# Films with (10-10) faces compared by density of states near the Fermi level and work function

Here we compare 21 films with (10-10) faces. For each one the table gives the density of states near the Fermi level and work function. The values come from PBE calculations in VASP.

```
crystal	crystal structure	film	DOS within 0.2 eV of the Fermi level (states/eV per atom)	work function (eV)
LaY(10-10)	R-3m	7.4 Å	2.0	3.02
Lu(10-10)	hcp	18.2 Å	1.7	3.47
CoRu(10-10)	P-3m1	4.6 Å	1.4	4.83
Hf(10-10)	hcp	13.9 Å	1.2	3.91
Ru(10-10)	hcp	18.8 Å	1.1	4.77
TaNb2N3(10-10)	P-62m	4.5 Å	0.7	4.09
Ta2C(10-10)	CdI2 type	13.5 Å	0.7	3.68
CuAuSn2(10-10)	–	8 Å, Sn at the surface	0.6	4.20
MnTe(10-10)	NiAs type	7.3 Å	0.6	4.60
Re2N(10-10)	P6_3/mmc	9.9 Å	0.5	5.24
Ta5Nb10As6N9(10-10)	–	7 Å, As at the surface	0.5	4.24
MoP(10-10)	NiAs type	14.0 Å	0.5	4.77
InP(10-10)	NiAs type	13.4 Å	0.5	5.28
HfAl2(10-10)	P6_3/mmc	13.6 Å	0.5	3.90
Mg2Zn(10-10)	P-62m	13.9 Å	0.4	3.52
Zr2TiN3(10-10)	–	8 Å, Ti at the surface	0.4	3.12
Al2Cu(10-10)	CdI2 type	12.5 Å	0.4	4.10
MgAlAu2(10-10)	P6_3/mmc	11.5 Å	0.3	4.17
CoNi2Si6(10-10)	P-3m1	13.2 Å	0.3	4.76
TaN(10-10)	NiAs type	10.1 Å	0.3	4.38
YAgPb(10-10)	P-62m	19.6 Å	0.3	3.12
```

Compare the density of states near the Fermi level with the work function. No clear trend links them in this set. The work function ranges from 3.02 eV for LaY(10-10) to 5.28 eV for InP(10-10).